**Table of lattice parameter c, Fermi velocity and formation energy for crystals of space group P4/mmm that contain carbon**

VASP 6.6.1 calculations with LAK supplied the lattice parameter c, Fermi velocity and formation energy of the 7 crystals of space group P4/mmm that contain carbon tabulated below.

```
crystal   c (Å)  mean Fermi velocity (×10⁵ m/s)  formation energy (eV/atom)
TaNbCN   4.5065                             8.7                       −0.73
ZrTaC2   4.5968                             8.3                       −0.82
TiTaC2   4.4252                             7.5                       −0.89
HfTaC2   4.5603                             8.9                       −0.90
TiNbCN   4.4239                             7.2                       −1.10
TiVCN    4.2874                             4.7                       −1.12
HfTiCN   4.5157                             7.2                       −1.46
```

A higher Fermi velocity goes, on the whole, with a larger lattice parameter c. Compared with HfTiCN, TiTaC2 has a higher Fermi velocity, 7.5 ×10⁵ m/s against 7.2 ×10⁵ m/s. Even so, its lattice parameter c of 4.4252 Å is smaller than that of HfTiCN, 4.5157 Å.